This table lists the mean nearest-neighbour distance and density of 7 crystals that contain oxygen, calculated with PET-OMAD-S in UPET. Unlike the other columns, the mean atomic mass is obtained from the formula alone.

\begin{tabular}{lrrrr}
\hline
crystal & structure & mean nearest-neighbour distance (Å) & mean atomic mass (u) & density (g/cm³) \\
\hline
SiO2 & I-4 & 1.62 & 20 & 2.04 \\
La2AlRuO6 & P4/mmm & 2.06 & 50 & 7.21 \\
Sr2ScAsO6 & P4/mmm & 2.07 & 39 & 5.28 \\
NaLiTaNbO6 & R3 & 1.98 & 40 & 5.86 \\
InAg7O4 & C2/m & 2.09 & 78 & 7.45 \\
ZrHf2O6 & Immm & 2.18 & 60 & 9.42 \\
CuAg3O2 & R-3m & 1.93 & 70 & 7.20 \\
\hline
\end{tabular}

Crystals with a higher mean atomic mass tend to have a higher density as well, although the relation is not strict. InAg7O4 and ZrHf2O6 run against the tendency: with a mean atomic mass of 78 u against 60 u, InAg7O4 has the higher mean atomic mass, whereas its density, 7.45 g/cm³ against 9.42 g/cm³, is lower. The volume per atom of InAg7O4 is 17.341 Å³, compared with 10.654 Å³ for ZrHf2O6. This difference outweighs the heavier atoms of InAg7O4, which is why InAg7O4 is the less dense crystal. Of the crystals listed, ZrHf2O6 has the highest density (9.42 g/cm³) and SiO2 the lowest (2.04 g/cm³).